Below: elastic constant C11, c-axis thermal expansion coefficient at 300 K and mean nearest-neighbour distance for 10 crystals of space group I4/mmm, as calculated with PET-OMAD-S in UPET 0.3.1.

| crystal | C11 (GPa) | c-axis thermal expansion coefficient at 300 K (×10⁻⁶/K) | mean nearest-neighbour distance (Å) |
|---|---|---|---|
| SrCu2Se2 | 117.0 | 38.6 | 2.626 |
| Al3Ag | 121.2 | 16.5 | 2.850 |
| VAl3 | 217.0 | 12.6 | 2.640 |
| TaSi2 | 238.9 | 10.4 | 2.670 |
| Sc2InN3 | 381.7 | 10.3 | 2.207 |
| VSi2 | 254.7 | 9.8 | 2.527 |
| TiMo2 | 318.7 | 9.1 | 2.678 |
| MoSi2 | 371.3 | 7.4 | 2.590 |
| YC2 | 187.6 | 6.4 | 1.675 |
| TaMo2 | 388.1 | 5.8 | 2.725 |

At the top of the range for c-axis thermal expansion coefficient at 300 K stood SrCu2Se2 with 38.6 ×10⁻⁶/K, and at the bottom stood TaMo2 with 5.8 ×10⁻⁶/K. The table showed a tendency for the c-axis thermal expansion coefficient at 300 K to be smaller in crystals whose elastic constant C11 was higher. Sc2InN3 and YC2 were one exception. Although Sc2InN3 had the higher elastic constant C11 (381.7 GPa, against 187.6 GPa for YC2), its c-axis thermal expansion coefficient at 300 K of 10.3 ×10⁻⁶/K was larger than the 6.4 ×10⁻⁶/K of YC2.